The following band gaps of 10 crystals of three elements were calculated with the unnamed plane-wave code at the r2SCANh level. The crystal structures were relaxed beforehand with PBE. Values of mean atomic mass come from the chemical formula rather than from the calculations.

```
crystal          mean atomic mass (u)  band gap (eV)
Zr3TiO8 (I-42m)                 37.46           4.73
CaMnF4 (I4/mcm)                 28.50           4.48
PbTiO3 (I4/m)                   60.61           3.51
ZrTi3O8 (C222)                  30.23           3.46
MgMnTe2 (P-4m2)                 83.61           3.33
Zr2TiO6 (Immm)                  36.26           2.95
Al2AsP (P3m1)                   39.96           2.54
PdSeS (Pca2_1)                  72.48           1.40
YScN2 (C2)                      40.47           1.03
Si10GeC (Cm)                    30.46           0.61
```

Zr3TiO8 has the largest band gap in the table (4.73 eV), and Si10GeC has the smallest band gap (0.61 eV). No clear link between mean atomic mass and band gap appears among these crystals. For the 4 crystals that contain oxygen, the mean band gap comes to 3.66 eV, while the other crystals give 2.23 eV. ZrTi3O8 and Si10GeC have nearly the same mean atomic mass (30.23 u and 30.46 u) but clearly different band gaps (3.46 eV and 0.61 eV).